**Computed band gap on the k-point mesh and net spin moment per atom for a set of crystals that contain oxygen**

This table gives calculated band gap on the k-point mesh and net spin moment per atom for 10 crystals that contain oxygen. The method is r2SCAN, and the program is VASP 6.6.1. Before these calculations, all structures were relaxed with a different method, PBE+U. Zero stands for any gap under 0.1 eV. The mean atomic mass in the table follows from the formula alone and needs no calculation.

```
crystal              gap on the k-point mesh (eV)  net moment per atom (μB)  mean atomic mass (u)
Ca2CrPO6 (Cmc2_1)                            0.55                      0.00                    26
SrMn4Cu3O12 (Im-3)                           0.00                      0.75                    34
Cr2AgReO8 (I-4)                              0.14                      0.33                    44
LuMnAgO4 (Pbcm)                              0.00                      0.43                    57
CsCrAlO4 (Imm2)                              1.77                      0.00                    39
MgVCrO4 (C2/c)                               0.59                      0.00                    27
Nb2NiPb2O8 (P2_1/m)                          1.03                      0.15                    61
Rb3CoO3 (P2_1/c)                             1.00                      0.00                    52
Ba2Lu2Mn4O11 (Cmmm)                          0.00                      0.84                    54
RbVSn3O9 (P-6c2)                             1.77                      0.00                    45
```

There is a tendency for the band gap on the k-point mesh to be smaller in crystals whose net spin moment per atom is larger. Nb2NiPb2O8 and Ca2CrPO6 go against the tendency. With 0.15 μB against 0.00 μB, the net spin moment per atom of Nb2NiPb2O8 is larger, while its band gap on the k-point mesh, 1.03 eV, is larger than that of Ca2CrPO6, 0.55 eV. Averaged over the 3 crystals that contain manganese, the net spin moment per atom is 0.67 μB. For the remaining crystals it is 0.07 μB.